Films that contain tantalum and their density of states near the Fermi level and work function

This table holds calculated values for 12 films that contain tantalum. It gives their density of states near the Fermi level and work function. optB88-vdW in CP2K 2026.2 was used. The structures come from an earlier relaxation with PBE.

| crystal | crystal structure | film | DOS within 0.2 eV of the Fermi level (states/eV per atom) | work function (eV) |
|---|---|---|---|---|
| TaNbAsP(010) | Imm2 | 5.1 Å | 0.96 | 4.71 |
| TaGe2(0001) | P6_222 | 9.1 Å | 0.82 | 4.52 |
| TaMoN(100) | P4/nmm | 7.7 Å | 0.69 | 4.26 |
| Ta2C(001) | Fd-3m | 8.8 Å | 0.69 | 4.30 |
| TaNbCN(11-20) | R3m | 4.7 Å | 0.63 | 4.50 |
| TaNbAl6(010) | C2/m | 7.7 Å | 0.60 | 4.63 |
| HfTaC2(10-10) | R-3m | 5.6 Å | 0.55 | 4.50 |
| TiTaAl4(010) | Amm2 | 7.9 Å | 0.52 | 4.58 |
| TaNi3(100) | Pmmn | 6.4 Å | 0.45 | 4.90 |
| TaMoN2(10-10) | P-3m1 | 7.5 Å | 0.45 | 4.62 |
| ZrTa2N3(10-10) | P-62m | 13.7 Å | 0.36 | 5.13 |
| TiTaC2(110) | P4/mmm | 8.8 Å | 0.26 | 4.17 |

The largest value of the density of states near the Fermi level is 0.96 states/eV per atom, for TaNbAsP(010). The smallest is 0.26 states/eV per atom, for TiTaC2(110). The density of states near the Fermi level varies without a clear pattern as the work function changes. The mean density of states near the Fermi level is 0.73 states/eV per atom for the crystals that contain niobium. There are 3 of them. The mean for all other crystals is 0.53 states/eV per atom.